# Calculated surface energy and mean nearest-neighbour distance of films that contain strontium

In this section I turn to 12 films that contain strontium. Their surface energy and mean nearest-neighbour distance, as listed below, come from calculations with CHGNet 0.3.0 that I carried out in the chgnet package.

```json
[
  {"crystal": "Sr2ZnWO6(010)", "crystal structure": "P2_1/c", "film": "8.4 Å", "surface energy (J/m²)": 0.90, "mean nearest-neighbour distance (Å)": 2.00},
  {"crystal": "SrZn2As2(11-20)", "crystal structure": "P-3m1", "film": "8.5 Å", "surface energy (J/m²)": 0.29, "mean nearest-neighbour distance (Å)": 2.62},
  {"crystal": "SrTiO3(100)", "crystal structure": "I4/mcm", "film": "11.1 Å", "surface energy (J/m²)": 0.78, "mean nearest-neighbour distance (Å)": 2.01},
  {"crystal": "Sr2CdPt2(100)", "crystal structure": "Immm", "film": "4.5 Å", "surface energy (J/m²)": 0.46, "mean nearest-neighbour distance (Å)": 2.82},
  {"crystal": "SrSnO3(001)", "crystal structure": "Pnma", "film": "8.7 Å", "surface energy (J/m²)": 0.89, "mean nearest-neighbour distance (Å)": 2.13},
  {"crystal": "SrCo2As2(101)", "crystal structure": "I4/mmm", "film": "7.5 Å", "surface energy (J/m²)": 0.66, "mean nearest-neighbour distance (Å)": 2.48},
  {"crystal": "Sr2MgWO6(100)", "crystal structure": "I4/m", "film": "5.5 Å", "surface energy (J/m²)": 0.97, "mean nearest-neighbour distance (Å)": 1.96},
  {"crystal": "SrPbTe2(11-20)", "crystal structure": "R-3m", "film": "4.7 Å", "surface energy (J/m²)": 0.23, "mean nearest-neighbour distance (Å)": 3.08},
  {"crystal": "SrCu2Sb2(100)", "crystal structure": "P4/nmm", "film": "6.8 Å", "surface energy (J/m²)": 0.34, "mean nearest-neighbour distance (Å)": 2.75},
  {"crystal": "Sr2TiSnO6(100)", "crystal structure": "I4/m", "film": "11.3 Å", "surface energy (J/m²)": 0.86, "mean nearest-neighbour distance (Å)": 2.07},
  {"crystal": "Sr2PdO3(010)", "crystal structure": "Immm", "film": "4.0 Å", "surface energy (J/m²)": 0.59, "mean nearest-neighbour distance (Å)": 2.17},
  {"crystal": "SrCu2O3(100)", "crystal structure": "Cmmm", "film": "8.0 Å", "surface energy (J/m²)": 0.53, "mean nearest-neighbour distance (Å)": 1.99}
]
```

I find that mean nearest-neighbour distance and surface energy tend to move in opposite directions: where the mean nearest-neighbour distance is larger, the surface energy is usually lower. I note an exception in SrSnO3(001) and SrCu2O3(100). Although SrSnO3(001) has a larger mean nearest-neighbour distance (2.13 Å) than SrCu2O3(100) (1.99 Å), its surface energy of 0.89 J/m² is higher than the 0.53 J/m² found for SrCu2O3(100). I find Sr2MgWO6(100) and SrCu2O3(100) almost equal in mean nearest-neighbour distance (1.96 Å and 1.99 Å), yet far apart in surface energy (0.97 J/m² and 0.53 J/m²). Averaged over the 7 crystals that contain oxygen, the surface energy is 0.79 J/m². For the remaining crystals the mean is 0.40 J/m². No crystal in the table exceeds Sr2MgWO6(100) in surface energy (0.97 J/m²), and none falls below SrPbTe2(11-20) (0.23 J/m²).